A table of ionisation energy, electron affinity and minimum direct gap for films that contain titanium

Here we summarize PBE calculations in SIESTA of the ionisation energy, electron affinity and minimum direct gap for 14 films that contain titanium. The structures used here come from an earlier relaxation with PBEsol.

| crystal | crystal structure | film | ionisation energy (eV) | electron affinity (eV) | minimum direct gap (eV) |
|---|---|---|---|---|---|
| TiWO5(100) | Pmn2_1 | 9.4 Å | 6.21 | 5.3 | 1.374 |
| Ti2SnBrN3(110) | P4/mmm | 4.3 Å | 4.95 | 4.6 | 0.381 |
| TiCdCu2S4(100) | I-42m | 5.4 Å | 5.94 | 4.6 | 1.535 |
| TiO2(110) | C2/m | 10.7 Å | 7.20 | 4.4 | 2.829 |
| MgTiAu2Ge2(11-20) | R3m | 4.3 Å | 4.41 | 4.2 | 0.263 |
| TiGeO4(001) | P-42_1m | 11.8 Å | 5.52 | 4.0 | 1.506 |
| Ti3O5(001) | Cmcm | 5.0 Å | 4.59 | 3.8 | 0.893 |
| MgTi2GeO6(0001) | – | 9 Å, Ge at the surface | 6.09 | 3.6 | 2.697 |
| TiSiC2(11-20) | R3m | 6.3 Å | 3.94 | 3.2 | 0.870 |
| Sr2HfTiO6(100) | I4/m | 11.2 Å | 5.99 | 2.9 | 3.050 |
| Sr2ZrTiO6(100) | I4/m | 11.2 Å | 5.80 | 2.8 | 3.035 |
| MgTiO3(0001) | – | 9 Å, Mg at the surface | 5.89 | 2.2 | 3.711 |
| SrCaTi2O6(100) | I-42m | 5.4 Å | 5.39 | 2.1 | 3.279 |
| HfTiO4(001) | P2_1 | 5.1 Å | 4.56 | 1.7 | 2.939 |

The electron affinity spans from 1.7 eV for HfTiO4(001) to 5.3 eV for TiWO5(100). As a rule, the electron affinity is smaller where the minimum direct gap is larger, with some exceptions. The trend does not hold for TiO2(110) and TiSiC2(11-20). With 2.829 eV against 0.870 eV, TiO2(110) has the larger minimum direct gap, and still its electron affinity, at 4.4 eV, is larger than that of TiSiC2(11-20), at 3.2 eV. The mean electron affinity is 2.6 eV for the 3 crystals that contain strontium and 3.8 eV for all others.